### Effective electron mass, minimum direct gap, maximum zone-centre phonon frequency without LO shift and Young's modulus for a set of crystals of space group P3m1 that contain nitrogen

Listed below are the effective electron mass, minimum direct gap, maximum zone-centre phonon frequency without LO shift and Young's modulus of 6 crystals of space group P3m1 that contain nitrogen, as calculated in the unnamed code with r2SCAN.

| crystal | electron mass (mₑ) | minimum direct gap (eV) | max. phonon at Γ, no LO shift (cm⁻¹) | Young's modulus (GPa) |
|---|---|---|---|---|
| AlGaBN3 | 0.4 | 3.8 | 1091.00 | 235 |
| ScAl3Ga2N6 | 1.0 | 3.5 | 830.06 | 242 |
| YAlInN3 | 0.5 | 2.4 | 649.42 | 242 |
| B2PN | 0.4 | 1.1 | 967.81 | 452 |
| ScIn3N4 | 0.1 | 0.9 | 626.28 | 144 |
| AlGa2In3N6 | 0.1 | 0.5 | 767.22 | 194 |

Of the crystals in the table, B2PN has the highest Young's modulus (452 GPa) and ScIn3N4 the lowest (144 GPa). The effective electron mass and the Young's modulus tend to increase together: crystals with a larger effective electron mass mostly show a higher Young's modulus.

Compared with B2PN, ScAl3Ga2N6 has the larger effective electron mass (1.0 mₑ against 0.4 mₑ) and nevertheless the lower Young's modulus (242 GPa against 452 GPa), contrary to the tendency. A mean Young's modulus of 193 GPa is found for the 3 crystals that contain indium, compared with 310 GPa for the rest of the table. Some of the crystals considered here exist only on paper, and calculations of this kind cannot reveal which of them can be made.